# Phosphorus vacancies: maximum shift of a host atom, density of states near the Fermi level and defect formation energy

Calculations with PBEsol in the unnamed code were carried out for 14 phosphorus vacancies, and the resulting maximum shift of a host atom, density of states near the Fermi level and defect formation energy are tabulated below.

```
crystal    crystal structure                                                                                         defect  max. shift of a host atom (Å)  DOS within 0.4 eV of the Fermi level (states/eV per atom)  defect formation energy (eV)
In2SbP                   R3m                                                                    P vacancy, cell of 27 atoms                           1.52                                                       0.28                           1.8
NiAsP                 Pca2_1                                                                    P vacancy, cell of 23 atoms                           1.04                                                       0.29                           2.3
CaZnNiP2               I-4m2                                                                    P vacancy, cell of 24 atoms                           0.72                                                       0.39                           0.2
InBP2                   P3m1                                                      P vacancy (4-fold site), cell of 35 atoms                           0.41                                                       0.16                          -0.5
SrZrNi4P4               C2/m                                                      P vacancy (site 1 of 2), cell of 29 atoms                           0.37                                                       0.45                           2.6
GaInP2                  R-3m                                                                    P vacancy, cell of 27 atoms                           0.23                                                       0.34                          -0.2
AlGa3P2N2               P3m1  P vacancy (next to 3 Al and 1 Ga), +2.4% biaxial strain in the (0001) plane, cell of 31 atoms                           0.22                                                       0.10                           2.5
TiP                rock salt                                                                    P vacancy, cell of 31 atoms                           0.14                                                       0.63                           2.3
Cr2WP3                 P-6m2                                                     P vacancy (next to 6 Cr), cell of 23 atoms                           0.10                                                       0.71                           3.2
GaNi7P2               I4/mmm                                                                    P vacancy, cell of 49 atoms                           0.09                                                       0.58                           3.4
AlP                NiAs type                                                                    P vacancy, cell of 47 atoms                           0.08                                                       0.15                           1.9
Ta2WMoP4                Amm2                                       P vacancy (next to 1 Mo, 4 Ta and 1 W), cell of 23 atoms                           0.07                                                       0.45                           3.9
TaNbAsP                 Imm2                                                                    P vacancy, cell of 35 atoms                           0.05                                                       0.32                           4.7
TaNbP2                    Cm                                                      P vacancy (site 6 of 6), cell of 35 atoms                           0.05                                                       0.31                           4.5
```

The highest defect formation energy in the table is found for the P vacancy in TaNbAsP (4.7 eV), the lowest for the P vacancy in InBP2 (-0.5 eV). The defect formation energy mostly decreases as the maximum shift of a host atom increases. This does not hold for the P vacancy in NiAsP and the P vacancy in GaInP2. The maximum shift of a host atom of the P vacancy in NiAsP is larger, 1.04 Å against 0.23 Å, while its defect formation energy is higher, 2.3 eV against -0.2 eV.

The energies listed are for neutral defects. Atoms are taken as exchanged with the pure elements.